For 8 crystals of space group P4/nmm, I calculated densities of states near the Fermi level with r2SCAN in VASP, and the table collects them. Structures came from an earlier relaxation with PBE. Mean atomic masses are taken from the formulas rather than calculated.

```
crystal   mean atomic mass (u)  DOS within 0.2 eV of the Fermi level (states/eV per atom)
Fe2As                    62.20                                                       0.67
SrCu2Sb2                 91.65                                                       0.31
VAlN                     30.64                                                       0.56
AlMoN                    45.65                                                       0.41
TaAlN                    73.98                                                       0.36
NbAlN                    44.63                                                       0.35
FeSbAsS                  71.15                                                       0.40
RuWN                     99.64                                                       0.68
```

No clear trend links density of states near the Fermi level to mean atomic mass in this set. For SrCu2Sb2 the density of states near the Fermi level is 0.31 states/eV per atom, the lowest in the set, whereas RuWN reaches 0.68 states/eV per atom, the highest. Take Fe2As and RuWN: almost equal in density of states near the Fermi level, at 0.67 states/eV per atom and 0.68 states/eV per atom, but clearly apart in mean atomic mass, at 62.20 u and 99.64 u. With only one element changing down its group, VAlN 0.56 states/eV per atom, NbAlN 0.35 states/eV per atom, TaAlN 0.36 states/eV per atom, the density of states near the Fermi level shows no single direction.